The table lists the c/a ratio, shortest interatomic distance, density and volume per atom of 6 crystals that contain niobium, calculated with PBE in the unnamed plane-wave code.

| crystal | structure | c/a | shortest distance (Å) | density (g/cm³) | volume per atom (Å³) |
|---|---|---|---|---|---|
| LiNbSe2 | P6_3/mmc | 3.856 | 2.631 | 5.8 | 18.35 |
| NbAs | I4_1md | 3.382 | 2.631 | 7.9 | 17.72 |
| LiNbO3 | R3c | 2.701 | 1.884 | 4.5 | 10.90 |
| NbSi2 | P6_222 | 1.376 | 2.575 | 5.6 | 14.74 |
| NbSi2 | P6_422 | 1.376 | 2.575 | 5.6 | 14.74 |
| KNbO3 | P4mm | 1.059 | 1.834 | 4.4 | 13.48 |

On the whole, entries whose density is higher also show a larger shortest interatomic distance. The highest density in the table belongs to NbAs (7.9 g/cm³), the lowest to KNbO3 (4.4 g/cm³).